Calculated minimum direct gap, ionisation energy and electron affinity of films that contain sulfur

Calculations with SIESTA 5.4.2 at the RPBE level furnish the minimum direct gap, ionisation energy and electron affinity of the 11 films that contain sulfur collected in the following table. The geometries used here are those obtained from an earlier relaxation with PBEsol.

\begin{tabular}{lrrrrr}
\hline
crystal & crystal structure & film & minimum direct gap (eV) & ionisation energy (eV) & electron affinity (eV) \\
\hline
MgS(10-10) & P6\_3mc & 6.9 Å & 3.35 & 6.056 & 2.7 \\
MgZn3S4(11-20) & P3m1 & 9.6 Å & 3.26 & 6.115 & 2.9 \\
PbSO3(010) & P2\_1/m & 10.6 Å & 3.21 & 5.849 & 2.6 \\
MgCd3Se3S(11-20) & R3m & 6.4 Å & 2.13 & 5.677 & 3.5 \\
AgPS3(010) & C2/m & 10.1 Å & 1.73 & 5.062 & 3.5 \\
HfSnS4(100) & P2\_1 & 6.2 Å & 1.60 & 6.510 & 4.9 \\
Sr4Se3S(10-10) & R-3m & 6.3 Å & 1.54 & 3.822 & 2.4 \\
ZnHgSeS(11-20) & P3m1 & 10.1 Å & 1.41 & 5.571 & 4.2 \\
Mg5TeS4(11-20) & R-3m & 7.5 Å & 1.25 & 4.406 & 3.2 \\
Cd3Se2S(11-20) & P-3m1 & 7.9 Å & 0.79 & 5.176 & 4.4 \\
ReMoTe2S2(110) & Imm2 & 10.0 Å & 0.36 & 4.453 & 4.3 \\
\hline
\end{tabular}

The minimum direct gap ranges from 0.36 eV for ReMoTe2S2(110) to 3.35 eV for MgS(10-10). A higher ionisation energy tends to accompany a larger minimum direct gap in this table.

The tendency does not hold for HfSnS4(100) and PbSO3(010). Although the ionisation energy of HfSnS4(100) is higher (6.510 eV as against 5.849 eV), its minimum direct gap of 1.60 eV is smaller than the 3.21 eV of PbSO3(010). The tendency is also broken by Cd3Se2S(11-20) and Sr4Se3S(10-10). Of the two, Cd3Se2S(11-20) has the higher ionisation energy, 5.176 eV as against 3.822 eV, while its minimum direct gap (0.79 eV) is nonetheless smaller than that of Sr4Se3S(10-10) (1.54 eV).